Table of distance to the site's neighbours and change in volume per atom for point defects in crystals that contain manganese

For 16 point defects in crystals that contain manganese I computed the distance to the site's neighbours and change in volume per atom with SevenNet-l3i5. The calculations were carried out in SevenNet, and the table summarizes the results.

| crystal | crystal structure | defect | mean distance to neighbours (Å) | change in volume (%) |
|---|---|---|---|---|
| MnFe2Ni9 | Cmmm | 5.56% Ag | 2.615 | 3.5 |
| MnS | R-3m | Cu-doped, cell of 28 atoms | 2.538 | -0.9 |
| MnZnS2 | P3m1 | 12.5% Cu | 2.325 | -2.1 |
| MnHgTe2 | P-4m2 | Al-doped, cell of 32 atoms | 2.670 | -1.3 |
| MnCoNiPd | Pmmm | 12.5% Zn | 2.658 | 0.2 |
| Ba2MnMoO6 | Fm-3m | 12.5% Rb | 2.989 | -0.8 |
| MnN | zinc blende | Co-doped, cell of 32 atoms | 1.799 | -0.9 |
| Mn2AlB2 | Cmmm | Co-doped, cell of 25 atoms | 2.117 | 0.2 |
| MnNi3 | Cu3Au type | Co-doped, cell of 32 atoms | 2.503 | -0.4 |
| MnPtSb | P4_2/mmc | 25% Cu | 2.962 | -1.3 |
| MnNiP | P-62m | 16.7% Se | 2.466 | 4.5 |
| Mn2GaTlCo4 | R-3m | Li-doped, cell of 32 atoms | 2.748 | 0.6 |
| MnFeNi5Pt | Pmm2 | Au-doped, cell of 32 atoms | 2.679 | 0.5 |
| MnPt3 | Cu3Au type | Ga-doped, cell of 32 atoms | 2.784 | 0.2 |
| Hf2Mn | Fd-3m | Mg-doped, cell of 24 atoms | 2.953 | 2.9 |
| Mn3Fe3Co2 | P-4m2 | Ag-doped, cell of 32 atoms | 2.581 | 2.6 |

The distances to the site's neighbours and changes in volume per atom in the table do not vary together in any evident manner.